This table contains calculated values of density and entropy at 298 K for 11 crystals that contain beryllium. All calculations were done in Quantum ESPRESSO using PBEsol.

| crystal | structure | density (g/cm³) | entropy at 298 K (J/(K·mol of atoms)) |
|---|---|---|---|
| Be2AlRh3 | P-3m1 | 8.575 | 22.8 |
| Be2C | antifluorite | 2.492 | 6.2 |
| LiBeSb | P4/nmm | 4.364 | 28.0 |
| BeCd3Te4 | P-43m | 5.763 | 42.2 |
| BeNi | CsCl type | 6.518 | 18.1 |
| Be5Co | F-43m | 3.637 | 12.8 |
| ZnBe2Cu3 | P-3m1 | 7.230 | 27.5 |
| BeAlNi2 | Heusler | 6.167 | 23.0 |
| Zn3BeSe4 | P-43m | 5.188 | 32.5 |
| Be3CdTe4 | P-43m | 5.417 | 31.8 |
| HfBe | CsCl type | 10.513 | 26.4 |

No clear relation between the entropy at 298 K and the density can be seen in this table. The highest density in the table is that of HfBe, 10.513 g/cm³, and the lowest is that of Be2C, 2.492 g/cm³.